## Calculated formation energy, volume per atom and density for a set of crystals that contain antimony

For each of 10 crystals that contain antimony, we calculated the formation energy, volume per atom and density with r2SCAN, using the unnamed plane-wave code.

```
crystal          structure  formation energy (eV/atom)  volume per atom (Å³)  density (g/cm³)
NaSb           zinc blende                        0.60                41.906             2.87
GaB2Sb2As             P3m1                        0.28                19.835             5.72
Ag4PbSb2              R-3m                        0.02                23.105             9.06
InAu2Sb             P2_1/m                       -0.12                22.473            11.65
Cu3SbSe4             I-42m                       -0.23                22.637             5.76
Al2Ga2InSb4As           C2                       -0.27                28.905             5.00
In4GeSb2Se           I-42m                       -0.27                32.467             5.46
In4CdSb4S              R3m                       -0.32                33.398             5.42
Sr2GaSbO6           P4/mmm                       -2.43                12.369             6.21
Ta2NbSbO10            Pmm2                       -2.55                12.419             7.03
```

At the two ends of the density range stand InAu2Sb, at the top with 11.65 g/cm³, and NaSb, at the bottom with 2.87 g/cm³. On the whole, the higher the density, the smaller the volume per atom.

The rule does not hold for every pair. Although Ag4PbSb2 has the higher density (9.06 g/cm³, compared with 5.72 g/cm³ for GaB2Sb2As), its volume per atom of 23.105 Å³ is larger than the 19.835 Å³ of GaB2Sb2As. For Ag4PbSb2 the mean atomic mass is 126 u, while for GaB2Sb2As it is 68 u. This difference is why Ag4PbSb2 is the denser crystal, even though its volume per atom is larger.